The surface energy and mean nearest-neighbour distance of films with (010) faces

This table collects calculated surface energy and mean nearest-neighbour distance for 18 films with (010) faces. The calculations were carried out in UPET with PET-OMat-S.

```
crystal,crystal structure,film,surface energy (J/m²),mean nearest-neighbour distance (Å)
Na2CdSnSe4(010),C2/m,8.0 Å,0.12,2.689
TaSiGe(010),Fdd2,8.7 Å,1.69,2.594
Ni2Ge(010),Pnma,7.7 Å,1.57,2.375
LuZr(010),Cm,8.2 Å,1.23,3.120
ZrTiSi2(010),Pmc2_1,15.4 Å,2.14,2.535
ZrHf4N5(010),Immm,6.8 Å,1.11,2.227
YPt(010),Pnma,9.0 Å,1.20,2.843
TiAl2CoPt2(010),Amm2,3.9 Å,1.68,2.352
NiPtW(010),Imm2,7.5 Å,2.85,2.594
GaInAsP(010),Pm,14.2 Å,0.52,2.451
WMo(010),Cmmm,9.0 Å,2.98,2.668
PtGe2(010),Pnnm,15.5 Å,0.91,2.527
AlGaInAs3(010),Imm2,4.2 Å,0.45,2.468
CoNiCu(010),Imm2,7.2 Å,2.18,2.449
Al3Sb2As(010),Imm2,12.7 Å,0.54,2.553
HfTiN(010),Cmmm,11.2 Å,2.22,2.124
ScAlN2(010),Cm,15.4 Å,1.56,1.925
WSiGe(010),Cm,4.6 Å,1.65,2.541
```

The mean nearest-neighbour distance and the surface energy do not appear to be related in any obvious way here.